# Change in volume per atom and distance to the site's neighbours of point defects in crystals that contain selenium

This table collects change in volume per atom and distance to the site's neighbours for 8 point defects in crystals that contain selenium, each calculated with rev-vdW-DF2 in VASP.

```
crystal    crystal structure                                             defect  change in volume (%)  mean distance to neighbours (Å)
MoTeSe                    Cm                                           12.5% As                  −2.3                           2.5350
VWSe2S2                 P3m1                          N-doped, cell of 24 atoms                  −0.9                           2.0093
PtSnSe4                 P2/m                         Sb-doped, cell of 24 atoms                  −0.8                           2.8618
SnSeS                   P3m1                                              20% P                  −1.9                           2.4956
ZrSe2              CdI2 type                         Au-doped, cell of 27 atoms                  −0.9                           2.7057
Zr2Te3Se                P3m1  16.7% I, −0.5% biaxial strain in the (0001) plane                   1.5                           2.9855
TiMoTe3Se               P3m1                                           16.7% Cl                  −2.6                           2.5881
NbWTe2Se2              P-6m2                                           11.1% Ta                   0.2                           2.7671
```

Distance to the site's neighbours ranges from 2.0093 Å for N-doped VWSe2S2 up to 2.9855 Å for Zr2Te3Se with 16.7% I. On the whole, change in volume per atom follows distance to the site's neighbours: where the distance to the site's neighbours is larger, the change in volume per atom tends to be larger. Compare TiMoTe3Se with 16.7% Cl with N-doped VWSe2S2. TiMoTe3Se with 16.7% Cl has the larger distance to the site's neighbours, 2.5881 Å against 2.0093 Å, and still its change in volume per atom of −2.6 % is smaller than the −0.9 % of N-doped VWSe2S2.